**Computed maximum shift of a host atom and gap between filled and empty levels for a set of oxygen interstitials**

Listed below are the maximum shift of a host atom and gap between filled and empty levels of 17 oxygen interstitials, each computed at the PBE+D3(BJ) level with VASP.

```
crystal     crystal structure                                                                       defect  max. shift of a host atom (Å)  gap between filled and empty levels (eV)
InTe                 P6_3/mmc                                             O interstitial, cell of 33 atoms                           0.80                                     0.509
Be3CS                    P3m1   O interstitial, −1.2% biaxial strain in the (0001) plane, cell of 36 atoms                           0.63                                     1.873
WMoS4                   P-6m2                                             O interstitial, cell of 25 atoms                           0.74                                     0.676
TiSn3Se3S5               P3m1                                             O interstitial, cell of 37 atoms                           1.22                                     0.494
ZrSnSe2S2                  Pm                                             O interstitial, cell of 25 atoms                           1.32                                     0.303
W3MoSe6S2                P3m1                                             O interstitial, cell of 37 atoms                           1.56                                     0.609
MgZn2Sn3O6                 Pm                                             O interstitial, cell of 25 atoms                           1.71                                     1.227
HgO                    P3_221  O interstitial, −0.75% biaxial strain in the (0001) plane, cell of 25 atoms                           0.71                                     0.981
Hf2TeSe3               P2_1/m                                             O interstitial, cell of 25 atoms                           0.84                                     0.000
V2O5                   P2_1/m                                             O interstitial, cell of 29 atoms                           0.68                                     0.590
Sn4SeS7                    Cm                                             O interstitial, cell of 25 atoms                           0.40                                     0.601
ZrHfS4                  P-3m1                                             O interstitial, cell of 37 atoms                           0.91                                     0.528
Bi3SbTe5S                  Cm                                             O interstitial, cell of 31 atoms                           0.54                                     0.262
W3MoSe8                  Pmm2                                             O interstitial, cell of 25 atoms                           0.60                                     0.400
MgCl2                    R-3m     O interstitial, +2% biaxial strain in the (0001) plane, cell of 37 atoms                           0.78                                     3.693
Mo2TeS3                  P3m1                                             O interstitial, cell of 25 atoms                           0.45                                     0.167
Te                     P3_221                                             O interstitial, cell of 28 atoms                           0.42                                     0.023
```

The largest maximum shift of a host atom in the set belonged to the O interstitial in MgZn2Sn3O6, at 1.71 Å, while the O interstitial in Sn4SeS7 had the smallest maximum shift of a host atom, at 0.40 Å. The data gave no indication that the gap between filled and empty levels and the maximum shift of a host atom were related. Although the gap between filled and empty levels of the O interstitial in W3MoSe6S2 (0.609 eV) was close to that of the O interstitial in Sn4SeS7 (0.601 eV), the maximum shift of a host atom differed markedly, at 1.56 Å against 0.40 Å. For the 4 crystals that contain tin, the maximum shift of a host atom averaged 1.16 Å. The other crystals averaged 0.74 Å.